**Effective electron mass, effective hole mass and minimum direct gap of crystals of three elements**

10 crystals of three elements with their effective electron mass, effective hole mass and minimum direct gap, calculated with WC in FLEUR. Before these calculations, all structures were relaxed with PBEsol.

| crystal | electron mass (mₑ) | hole mass (mₑ) | minimum direct gap (eV) |
|---|---|---|---|
| MgZnSe2 (P-4m2) | 0.14 | 0.3 | 1.7 |
| NaCuS (P4/nmm) | 0.11 | 0.3 | 0.3 |
| Al4AsP3 (I-42m) | 0.30 | 0.3 | 1.4 |
| Al2GaN3 (I4/mmm) | 0.46 | 0.7 | 3.4 |
| ScAl3N4 (P3m1) | 0.93 | 1.3 | 3.0 |
| RbInTe2 (I4/mcm) | 0.28 | 0.7 | 1.3 |
| MgTiO3 (R3m) | 0.44 | 1.4 | 3.2 |
| Al2AsP (R3m) | 0.31 | 0.3 | 2.1 |
| NaLi2P (Heusler) | 0.31 | 0.4 | 2.4 |
| InAlN2 (R3m) | 0.13 | 0.3 | 0.8 |

Minimum direct gap and effective electron mass tend to rise together in this table. An exception is MgZnSe2: its minimum direct gap is larger than that of Al4AsP3 (1.7 eV against 1.4 eV), yet its effective electron mass is smaller (0.14 mₑ against 0.30 mₑ). The largest minimum direct gap belongs to Al2GaN3 at 3.4 eV, the smallest minimum direct gap to NaCuS at 0.3 eV.